## Calculated bulk modulus, formation energy and Young's modulus, crystals of space group Pm

This table holds bulk modulus, formation energy and Young's modulus of 17 crystals of space group Pm. None of it is measured. I calculated everything with PET-OMAD-S in UPET.

| crystal | bulk modulus (GPa) | formation energy (eV/atom) | Young's modulus (GPa) |
|---|---|---|---|
| Cd2Ag4GeSnS8 | 59.1 | −0.35 | 42.6 |
| ZnCd7TeSe3S4 | 54.9 | −0.58 | 44.8 |
| BaCaSb4 | 36.2 | −0.70 | 51.5 |
| MgZn8CdSe10 | 58.7 | −0.70 | 64.0 |
| Cu4BiSb3S8 | 58.6 | −0.30 | 69.8 |
| Zn4TeSeS2 | 63.0 | −0.63 | 71.7 |
| Al3Ga2In3As8 | 60.6 | −0.30 | 77.2 |
| AlGaAsP | 72.8 | −0.42 | 101.1 |
| TaNb3Se6 | 85.1 | −0.88 | 105.8 |
| Pd4SiGe3 | 140.9 | −0.54 | 133.1 |
| Si12GeC3 | 103.6 | 0.22 | 134.8 |
| Pt3WSi4 | 191.4 | −0.56 | 184.7 |
| Zn3In2Si3N8 | 166.5 | −0.50 | 210.1 |
| YScIn2N4 | 173.9 | −0.89 | 241.2 |
| HfV3Si4 | 167.6 | −0.55 | 248.4 |
| TiNb2CN2 | 248.1 | −1.00 | 330.8 |
| Ta2VCN2 | 277.7 | −0.86 | 385.5 |

Crystals with a higher Young's modulus mostly have a higher bulk modulus too. BaCaSb4 and Cd2Ag4GeSnS8 go against this. BaCaSb4 has the higher Young's modulus (51.5 GPa against 42.6 GPa), yet its bulk modulus is lower: 36.2 GPa against 59.1 GPa. Of all entries, Ta2VCN2 has the highest bulk modulus (277.7 GPa) and BaCaSb4 the lowest (36.2 GPa). The 4 crystals that contain nitrogen have a mean bulk modulus of 216.6 GPa. The others average 88.7 GPa.